**Computed effective electron masses for crystals that contain potassium**

For 9 crystals that contain potassium, I calculated the effective electron masses with mBJ as implemented in VASP 6.6.1. The results are collected in the following table. The crystal structures had been relaxed with PBEsol before these calculations. The mean atomic mass in the table is not a result of the calculations but follows directly from the chemical formula.

```
crystal    structure  electron mass (mₑ)  mean atomic mass (u)
KBe2BO3F2        R32                0.69                    17
K2MgZnF6       Fm-3m                0.64                    28
K2PdF6         Fm-3m                3.81                    33
KAgO2           Cmcm                1.66                    45
KSn2BiO6      P4/mmm                0.40                    58
K2GaInSe4      I-42m                0.45                    72
Cs3KAg4O4       Imm2                0.53                    78
K2Ag2TeSe       P4mm                0.29                    83
K4AgAuSb2       C2/m                0.45                    88
```

Looking at the mean atomic masses and effective electron masses together, a higher mean atomic mass is mostly accompanied by a smaller effective electron mass. For K2PdF6 and KBe2BO3F2, the trend is reversed: K2PdF6 has the higher mean atomic mass of the two (33 u and 17 u), but the effective electron mass of K2PdF6 (3.81 mₑ) is larger than that of KBe2BO3F2 (0.69 mₑ). Of the crystals in the table, K2PdF6 has the largest effective electron mass (3.81 mₑ) and K2Ag2TeSe the smallest (0.29 mₑ). The 3 crystals that contain fluorine have a mean effective electron mass of 1.71 mₑ, compared with 0.63 mₑ for the others.